### Formation energy and density of crystals of four elements

For 14 crystals of four elements, the table gives the formation energy and density as calculated with PBEsol in GPAW. The formula gives the mean atomic mass, so no calculation enters it.

| crystal | formation energy (eV/atom) | density (g/cm³) | mean atomic mass (u) |
|---|---|---|---|
| Sc6InB2Sb (P4/mmm) | -0.5928 | 4.492 | 53 |
| Li4In2SbAs (Pmma) | -0.3523 | 5.064 | 57 |
| SrLi2Ta2S7 (I4/mmm) | -1.1660 | 4.837 | 57 |
| Zr2TiWSi4 (Pm) | -0.6855 | 6.968 | 66 |
| Cu2HgGeS4 (I-42m) | -0.3496 | 5.583 | 66 |
| Zr5Ge3PbC3 (P3m1) | -0.0540 | 6.343 | 76 |
| InCuTeO (Pmm2) | -0.4220 | 6.573 | 80 |
| HfTaCo4Ge4 (Cmmm) | -0.3115 | 10.642 | 89 |
| ZrHfAl2Pd2 (P-62m) | -0.7699 | 8.617 | 89 |
| In4SbAs2P (Pmm2) | -0.1613 | 5.498 | 95 |
| Ga2In3Sb3As2 (Cm) | -0.1243 | 5.656 | 100 |
| InCu2AuSn2 (I4mm) | -0.0401 | 9.808 | 113 |
| WSnTe2Se2 (P-1) | -0.1450 | 7.077 | 119 |
| Y2Pt2SiTe (R3m) | -1.0943 | 9.036 | 121 |

Of all crystals in the table, HfTaCo4Ge4 has the highest density (10.642 g/cm³) and Sc6InB2Sb the lowest (4.492 g/cm³). In most cases, a higher mean atomic mass goes together with a higher density. The tendency does not hold for In4SbAs2P and Zr2TiWSi4. With 95 u against 66 u, In4SbAs2P has the higher mean atomic mass, yet its density (5.498 g/cm³) is lower than that of Zr2TiWSi4 (6.968 g/cm³). In4SbAs2P is less dense than Zr2TiWSi4 even though its atoms are heavier. The reason is that they take up more room: 28.76 Å³ per atom against 15.68 Å³.